**Table: electron affinity and minimum direct gap of films that contain magnesium**

Calculated electron affinity and minimum direct gap for 12 films that contain magnesium are tabulated here. Method: HSE06@PBE, program: GPAW 26.7.0. Structures were relaxed beforehand with r2SCAN.

```json
[
  {"crystal": "MgHf2O5(001)", "crystal structure": "Cmcm", "film": "10.4 Å", "electron affinity (eV)": 1.502, "minimum direct gap (eV)": 5.378},
  {"crystal": "MgO(001)", "crystal structure": "rock salt", "film": "8.4 Å", "electron affinity (eV)": 1.345, "minimum direct gap (eV)": 5.155},
  {"crystal": "MgZnO2(11-20)", "crystal structure": "P-6m2", "film": "7.0 Å", "electron affinity (eV)": 3.171, "minimum direct gap (eV)": 4.080},
  {"crystal": "MgCdS2(11-20)", "crystal structure": "P3m1", "film": "4.1 Å", "electron affinity (eV)": 3.264, "minimum direct gap (eV)": 3.907},
  {"crystal": "MgC2(001)", "crystal structure": "I4/mmm", "film": "16.9 Å", "electron affinity (eV)": 4.381, "minimum direct gap (eV)": 3.563},
  {"crystal": "MgCd2S3(100)", "crystal structure": "Pmn2_1", "film": "4.1 Å", "electron affinity (eV)": 3.415, "minimum direct gap (eV)": 3.500},
  {"crystal": "MgBeHgS3(11-20)", "crystal structure": "P3m1", "film": "3.9 Å", "electron affinity (eV)": 3.117, "minimum direct gap (eV)": 3.492},
  {"crystal": "MgInBr3(001)", "crystal structure": "Pnma", "film": "22.7 Å", "electron affinity (eV)": 3.505, "minimum direct gap (eV)": 2.957},
  {"crystal": "MgZnTe2(11-20)", "crystal structure": "R3m", "film": "6.6 Å", "electron affinity (eV)": 3.268, "minimum direct gap (eV)": 2.834},
  {"crystal": "MgHgSe2(11-20)", "crystal structure": "R3m", "film": "4.3 Å", "electron affinity (eV)": 3.665, "minimum direct gap (eV)": 2.788},
  {"crystal": "MgCdTe2(11-20)", "crystal structure": "R3m", "film": "11.4 Å", "electron affinity (eV)": 3.475, "minimum direct gap (eV)": 2.470},
  {"crystal": "MgGeP2(110)", "crystal structure": "I-42d", "film": "6.1 Å", "electron affinity (eV)": 4.460, "minimum direct gap (eV)": 1.270}
]
```

MgHf2O5(001) has the largest minimum direct gap (5.378 eV), MgGeP2(110) the smallest (1.270 eV). In most cases a larger minimum direct gap comes with a smaller electron affinity. MgC2(001) and MgZnTe2(11-20) run against this: MgC2(001) has the larger minimum direct gap (3.563 eV against 2.834 eV), yet its electron affinity is larger, 4.381 eV against 3.268 eV. The 3 crystals that contain oxygen have a mean minimum direct gap of 4.871 eV. The others average 2.976 eV.